**Table of mean nearest-neighbour distance and density for crystals that contain niobium**

UPET calculations at the PET-MAD-S 1.6 level gave the mean nearest-neighbour distance and density of the 14 crystals that contain niobium listed here. Mean atomic mass comes from the formula, not from the calculations.

```
crystal             mean nearest-neighbour distance (Å)  mean atomic mass (u)  density (g/cm³)
TaNb5Bi6 (Cm)                                     2.871                 158.3             11.4
Ta2Nb2AsP3 (C2)                                   2.538                  89.4              9.1
NbMoN2 (P-3m1)                                    2.195                  54.2              8.6
Nb2C (P-31m)                                      2.192                  65.9              7.8
Nb4VC5 (R-3m)                                     2.205                  48.3              7.4
NbAlN2 (R-3m)                                     2.071                  37.0              6.5
TiNb (P-6m2)                                      2.896                  70.4              6.4
TiNbSi2Ge2 (F222)                                 2.580                  57.0              6.3
Ti3NbN4 (P4/mmm)                                  2.111                  36.6              6.1
TiTaNbAl5 (P4/mmm)                                2.789                  57.1              5.8
TiNbSiC (P4/mmm)                                  2.365                  45.2              5.5
Sr2ZrNbO6 (P4/mmm)                                2.200                  45.5              5.5
NaNbO3 (Cmcm)                                     2.075                  32.8              4.6
NaNbH3O (P-1)                                     1.939                  22.5              3.3
```

Where the mean atomic mass is higher, the mean nearest-neighbour distance is mostly larger as well. Compare Nb2C and TiNbSiC: the mean atomic mass is 65.9 u against 45.2 u, the mean nearest-neighbour distance 2.192 Å against 2.365 Å, so Nb2C combines a higher mean atomic mass with a mean nearest-neighbour distance that is smaller. The largest mean nearest-neighbour distance belongs to TiNb, the smallest to NaNbH3O.